## Results for crystals that contain iron: net spin moment per atom, density and volume per atom

The values of net spin moment per atom, density and volume per atom shown here for 9 crystals that contain iron were obtained from calculations with PBE, run in GPAW. The mean atomic mass is not a result of the calculations, but follows directly from the chemical formula.

| crystal | structure | net moment per atom (μB) | density (g/cm³) | volume per atom (Å³) | mean atomic mass (u) |
|---|---|---|---|---|---|
| FeAs | Pnma | 0.000 | 8.0 | 13.630 | 65.38 |
| FePt5 | P-3m1 | 0.613 | 18.8 | 15.158 | 171.87 |
| FePO4 | P3_121 | 0.833 | 2.8 | 14.939 | 25.14 |
| Fe3Mo3Sn2 | P-6m2 | 0.888 | 9.0 | 15.901 | 86.60 |
| HfFe2 | P6_3/mmc | 1.024 | 11.2 | 14.294 | 96.73 |
| FeNi3 | Fm-3m | 1.115 | 8.6 | 11.241 | 57.98 |
| Ga2Fe9Ge | I4/mmm | 1.517 | 8.2 | 12.004 | 59.56 |
| CrFeTe2 | Imm2 | 1.521 | 7.1 | 21.113 | 90.76 |
| FeCoPd | I4mm | 1.632 | 9.4 | 13.026 | 73.73 |

As a rule, though not without exceptions, the density is higher for crystals whose mean atomic mass is higher. The comparison of CrFeTe2 with FeNi3 runs against the tendency: the mean atomic mass of CrFeTe2 is higher (90.76 u against 57.98 u), whereas its density is lower (7.1 g/cm³ against 8.6 g/cm³). The lower density of CrFeTe2 compared with FeNi3 comes entirely from the space its atoms occupy. Its volume per atom is 21.113 Å³, while that of FeNi3 is 11.241 Å³, and this difference is large enough to offset the heavier atoms of CrFeTe2. The density ranges from 2.8 g/cm³ for FePO4 to 18.8 g/cm³ for FePt5.